Band gaps for crystals of two elements

This table collects calculated band gaps for 11 crystals of two elements, obtained with RPBE as implemented in SIESTA 5.4.2. All calculations use structures relaxed beforehand with PBEsol. The mean atomic mass is not a result of the calculations but follows directly from the formula.

| crystal | band gap (eV) | mean atomic mass (u) |
|---|---|---|
| ScMn2 (P6_3/mmc) | 0.000 | 51.61 |
| MoN (NiAs type) | 0.000 | 54.98 |
| Ag5Ge2 (R-3m) | 0.000 | 97.80 |
| NbW6 (Fmmm) | 0.000 | 170.85 |
| TiSi (Pnma) | 0.000 | 37.98 |
| Si9Ge5 (R3m) | 0.457 | 43.99 |
| PtP2 (Pa-3) | 1.161 | 85.68 |
| TiO2 (P2_1/c) | 2.246 | 26.62 |
| Ga2O3 (C2/m) | 2.362 | 37.49 |
| Ga2O3 (Pbcn) | 2.609 | 37.49 |
| Si3N4 (P6_3/m) | 4.211 | 20.04 |

The 3 crystals that contain oxygen have a mean band gap of 2.406 eV, while the others average 0.729 eV. Where the band gap is larger, the mean atomic mass is in most cases lower. For PtP2 and TiSi, the tendency is reversed. Although PtP2 has the larger band gap (1.161 eV against 0.000 eV), its mean atomic mass of 85.68 u is higher than that of TiSi, 37.98 u.